# Crystals that contain calcium: calculated formation energy and band gap on the k-point mesh

The table below lists the formation energy and band gap on the k-point mesh of 13 crystals that contain calcium, calculated with PBE+U in VASP. A gap below 0.1 eV counts as zero. The mean atomic mass was obtained from the formula and not from the calculations.

| crystal | structure | mean atomic mass (u) | formation energy (eV/atom) | gap on the k-point mesh (eV) |
|---|---|---|---|---|
| CaEu2Ga3Si3 | P6_3/mmc | 70.8 | −0.48 | 0.00 |
| CaNdGd2Si8 | P-4m2 | 60.3 | −0.51 | 0.00 |
| CaMn4Co3O12 | Im-3 | 31.4 | −1.83 | 0.00 |
| CaLaCo3O7 | P2_1 | 39.0 | −2.17 | 1.29 |
| CaCr4O7 | C2/c | 30.0 | −2.23 | 0.84 |
| Ca4VBi5O13 | Pm | 63.7 | −2.31 | 1.30 |
| CaVPbO5 | C2/m | 47.3 | −2.38 | 0.40 |
| CaMnO3 | Pnma | 28.6 | −2.51 | 0.50 |
| CaCoBO4 | Ccc2 | 24.8 | −2.52 | 1.45 |
| Ca3Cr2O7 | Cmc2_1 | 28.0 | −2.75 | 1.30 |
| CaVO3 | Pnma | 27.8 | −2.95 | 0.92 |
| K4CaFe3F12 | R-3m | 29.6 | −3.00 | 3.28 |
| Ca2TiVO6 | P-1 | 27.5 | −3.25 | 1.18 |

The formation energy ranges from −3.25 eV/atom for Ca2TiVO6 to −0.48 eV/atom for CaEu2Ga3Si3. For most of the crystals, a higher formation energy goes together with a higher mean atomic mass. Not all crystals follow this pattern. The formation energy is higher for CaMn4Co3O12 (−1.83 eV/atom) than for Ca4VBi5O13 (−2.31 eV/atom), whereas the mean atomic mass of CaMn4Co3O12 (31.4 u) is lower than that of Ca4VBi5O13 (63.7 u). Another departure concerns CaCoBO4, whose formation energy of −2.52 eV/atom exceeds the −3.00 eV/atom of K4CaFe3F12, while its mean atomic mass of 24.8 u is lower than the 29.6 u obtained for K4CaFe3F12. The mean formation energy is −2.49 eV/atom for the 10 crystals that contain oxygen and −1.33 eV/atom for the rest of the set.